**Distance to the site's neighbours and change in volume per atom across point defects in crystals that contain tellurium, as calculated**

MACE calculations at the MACE-MPA-0+D3(BJ) level supplied the distance to the site's neighbours and change in volume per atom of the 8 point defects in crystals that contain tellurium collected here.

| crystal | crystal structure | defect | mean distance to neighbours (Å) | change in volume (%) |
|---|---|---|---|---|
| GaTlTeSe | P-6m2 | Cd-doped, cell of 32 atoms | 2.76 | 1.6 |
| Al4TeSe2S | P3m1 | Sb-doped, cell of 32 atoms | 2.62 | 1.0 |
| Ga3InTe2Se2 | P3m1 | 16.7% Si | 2.57 | −1.0 |
| Ga2TeSe | Cm | Br-doped, cell of 36 atoms | 2.67 | −0.6 |
| MgTe | wurtzite | 25% Ga | 2.73 | −1.2 |
| ZnCd2Te2S | P3m1 | V-doped, cell of 24 atoms | 2.67 | 0.1 |
| Mo2TeSe2S | P3m1 | As-doped, cell of 24 atoms | 2.57 | −0.1 |
| Al4TeSeS2 | P3m1 | Zn-doped, cell of 32 atoms | 2.43 | −0.5 |

Of all the crystals listed, Cd-doped GaTlTeSe has the largest change in volume per atom (1.6 %) and MgTe with 25% Ga the smallest change in volume per atom (−1.2 %). No clear link between distance to the site's neighbours and change in volume per atom emerges from these rows.